Computed minimum direct gaps across crystals that contain aluminium

This table covers 9 crystals that contain aluminium. Their minimum direct gaps come from r2SCAN+rVV10 calculations run in VASP. All calculations use structures previously relaxed with PBE+D3(BJ). The mean atomic mass comes from the chemical formula, not from the calculations.

```json
[
  {"crystal": "Al8Te2Se3S3", "structure": "P3m1", "minimum direct gap (eV)": 1.7, "mean atomic mass (u)": 50},
  {"crystal": "Al2Tl2Se3S", "structure": "P3m1", "minimum direct gap (eV)": 1.1, "mean atomic mass (u)": 91},
  {"crystal": "Al2Se3", "structure": "P-3m1", "minimum direct gap (eV)": 1.5, "mean atomic mass (u)": 58},
  {"crystal": "AlIn2B3N6", "structure": "P-6", "minimum direct gap (eV)": 2.4, "mean atomic mass (u)": 31},
  {"crystal": "AlB3P2N2", "structure": "Imm2", "minimum direct gap (eV)": 2.0, "mean atomic mass (u)": 19},
  {"crystal": "AlAuSeS", "structure": "Pmm2", "minimum direct gap (eV)": 0.2, "mean atomic mass (u)": 84},
  {"crystal": "AlB5P3N3", "structure": "C2", "minimum direct gap (eV)": 2.2, "mean atomic mass (u)": 18},
  {"crystal": "Al2BiPO8", "structure": "P222", "minimum direct gap (eV)": 2.1, "mean atomic mass (u)": 35},
  {"crystal": "GaAlN2", "structure": "P-6m2", "minimum direct gap (eV)": 2.2, "mean atomic mass (u)": 31}
]
```

The minimum direct gap ranges from 0.2 eV for AlAuSeS to 2.4 eV for AlIn2B3N6. As the minimum direct gap increases, the mean atomic mass mostly decreases. AlIn2B3N6 and AlB3P2N2 run against this tendency: AlIn2B3N6 has the larger minimum direct gap (2.4 eV against 2.0 eV), yet its mean atomic mass is higher, 31 u against 19 u. Averaged over the 3 crystals that contain sulfur, the minimum direct gap is 1.0 eV, against 2.1 eV for the rest.